Using Quantum ESPRESSO, we computed the band gaps of 10 crystals of space group P6_3mc that contain sulfur at the PBE level. The results are listed in the table. Structural relaxation had been carried out separately with PBE+D3(BJ) before the properties were computed. The mean atomic mass listed in the table is not a calculated quantity but follows directly from the chemical formula.

| crystal | mean atomic mass (u) | band gap (eV) |
|---|---|---|
| SnS2 | 61 | 1.028 |
| WSeS | 98 | 0.799 |
| MoSeS | 69 | 0.665 |
| SnSeS | 77 | 0.617 |
| WTeS | 114 | 0.459 |
| MoTeS | 85 | 0.327 |
| TaSeS | 97 | 0.000 |
| ReTeS | 115 | 0.000 |
| HfTeS | 113 | 0.000 |
| ReSeS | 99 | 0.000 |

A higher mean atomic mass is, for most of the crystals, accompanied by a smaller band gap. This trend is not without exceptions. WTeS has a higher mean atomic mass than TaSeS (114 u against 97 u), yet its band gap is larger (0.459 eV against 0.000 eV). Although the mean atomic mass is almost identical for WSeS (98 u) and ReSeS (99 u), the band gap differs markedly, at 0.799 eV and 0.000 eV, respectively.